The table below lists the density and volume per atom of 7 crystals of space group P3m1, all calculated with HSE06 in the unnamed code.

| crystal | density (g/cm³) | volume per atom (Å³) |
|---|---|---|
| AlAgTe2 | 6.021 | 26.9 |
| AlGa3As3N | 4.952 | 19.9 |
| AlGaAg2S4 | 4.896 | 18.7 |
| CoNi2Mo2Si4 | 6.476 | 13.7 |
| ZrTaNb2N4 | 9.919 | 10.8 |
| Ta3VCN3 | 13.056 | 10.3 |
| ZrNb2VN4 | 7.778 | 10.2 |

On the whole, crystals with a larger volume per atom have a lower density, though the trend is not strict. Comparing AlAgTe2 and AlGaAg2S4 shows an exception. The volume per atom is larger for AlAgTe2 (26.9 Å³) than for AlGaAg2S4 (18.7 Å³). The density, however, is higher for AlAgTe2 (6.021 g/cm³) than for AlGaAg2S4 (4.896 g/cm³).

Density is mean atomic mass over volume per atom, so the heavier atoms of AlAgTe2 (97.5 u, compared with 55.1 u for AlGaAg2S4) outweigh its larger volume per atom and make it the denser crystal. The volume per atom of Ta3VCN3 and of ZrNb2VN4 is nearly identical, at 10.3 Å³ and 10.2 Å³, yet the density is 13.056 g/cm³ for Ta3VCN3 and 7.778 g/cm³ for ZrNb2VN4. Of the crystals in the table, 3 contain aluminium. Their mean volume per atom is 21.8 Å³, while that of the others is 11.2 Å³. In this set, ZrNb2VN4 has the smallest volume per atom, at 10.2 Å³, and AlAgTe2 the largest volume per atom, at 26.9 Å³.